Calculated minimum direct gap and effective electron mass for crystals that contain cadmium

Minimum direct gap and effective electron mass were calculated for 11 crystals that contain cadmium with PBE in CP2K 2026.2 and are collected below. Geometry from a prior relaxation with PBEsol. Mean atomic mass: taken from the formula, not computed.

| crystal | structure | minimum direct gap (eV) | electron mass (mₑ) | mean atomic mass (u) |
|---|---|---|---|---|
| MgZnCd2O4 | Pm | 0.538 | 0.143 | 47.31 |
| CdTe | P6_3mc | 0.754 | 0.063 | 120.00 |
| ZnCdSi2O6 | C2/c | 2.785 | 0.390 | 33.00 |
| Zn5CdSe3S3 | Cm | 1.457 | 0.131 | 64.37 |
| BaSrCdO3 | Imm2 | 0.915 | 0.380 | 64.23 |
| CdS | P6_3mc | 1.154 | 0.125 | 72.23 |
| Y3AlCdS7 | P6_3 | 2.268 | 0.560 | 52.54 |
| Mg3CdO4 | Pm | 1.730 | 0.293 | 31.17 |
| Mg4CdS5 | I-4m2 | 2.715 | 0.255 | 36.99 |
| Mg2Cd2SiGeO8 | Imm2 | 1.750 | 0.278 | 35.87 |
| MgZn4Cd3O8 | Pm | 0.390 | 0.115 | 46.94 |

Crystals with a larger effective electron mass mostly have a larger minimum direct gap as well. Exception: BaSrCdO3 has the larger effective electron mass (0.380 mₑ vs 0.255 mₑ for Mg4CdS5), but its minimum direct gap is smaller (0.915 eV vs 2.715 eV). Whether every crystal listed here can be synthesized is not settled by calculations of this kind, and some are known only on paper.